## Crystals that contain carbon: band gaps

We run GPAW with GLLB-SC on 9 crystals that contain carbon and report their calculated band gaps in the table. Before these calculations, we relax the crystal structures with PBE. The formula alone fixes the mean atomic mass, so the calculations do not affect it.

```
crystal	structure	band gap (eV)	mean atomic mass (u)
HfC	zinc blende	1.21	95.25
Si2PbC3	Imm2	1.58	49.90
HfSi5C6	P3m1	1.89	32.58
GeSiC2	P3m1	2.92	31.18
Si4SnC5	Cm	2.06	29.11
ZrSi5C6	P3m1	1.56	25.31
TiSi5C6	P3m1	1.76	21.70
SiC	P3m1	3.11	20.05
LiC	Immm	5.87	9.48
```

The table places LiC at the top in band gap, with 5.87 eV, and HfC at the bottom, with 1.21 eV. A larger band gap tends to go with a lower mean atomic mass in this set. An exception is HfSi5C6, whose band gap of 1.89 eV is larger than that of ZrSi5C6 (1.56 eV), while its mean atomic mass, 32.58 u, is higher than that of ZrSi5C6, 25.31 u. Stepping down the group, as in TiSi5C6 1.76 eV, ZrSi5C6 1.56 eV, HfSi5C6 1.89 eV, gives no consistent change in the band gap.